## Table: defect formation energy and maximum gap near the Fermi level of point defects in crystals that contain cadmium

Below are 10 point defects in crystals that contain cadmium with their defect formation energy and maximum gap near the Fermi level. All values were calculated with PBE in ABINIT.

| crystal | crystal structure | defect | defect formation energy (eV) | max. gap near the Fermi level (eV) |
|---|---|---|---|---|
| Ga2CdO4 | spinel | H interstitial, cell of 29 atoms | 1.38 | 1.481 |
| Zn5CdSe2S4 | P3m1 | Cd-on-S antisite (site 4 of 4), cell of 36 atoms | 4.43 | 1.403 |
| Zn3CdSe2S2 | P3m1 | Zn vacancy (next to 4 Se), cell of 31 atoms | 3.23 | 1.219 |
| Cd3SeS2 | P3m1 | Se vacancy (site 1 of 2), cell of 35 atoms | 2.52 | 0.990 |
| MgZnCd2Te4 | Cm | Cd-on-Mg antisite, cell of 32 atoms | 0.82 | 0.935 |
| ZnCd3Te4 | P3m1 | Zn vacancy, cell of 31 atoms | 2.26 | 0.744 |
| Cd4Hg2TeS5 | Cm | Cd vacancy (site 1 of 4), cell of 23 atoms | 3.40 | 0.519 |
| MgZn3Cd2O6 | P3m1 | Mg-on-Zn antisite (site 2 of 3), cell of 36 atoms | -2.38 | 0.423 |
| Mg2ZnCdO4 | Cm | O vacancy (site 6 of 8), cell of 31 atoms | 4.66 | 0.250 |
| CdHgSeS | R3m | Hg vacancy, cell of 27 atoms | 2.19 | 0.220 |

The O vacancy in Mg2ZnCdO4 has the highest defect formation energy in the table, at 4.66 eV, and the Mg-on-Zn antisite in MgZn3Cd2O6 the lowest, at -2.38 eV. There is no obvious link between the defect formation energy and the maximum gap near the Fermi level here. Split the table into the 5 crystals that contain sulfur and the rest, and the mean defect formation energy is 3.15 eV in the first group and 1.35 eV in the second.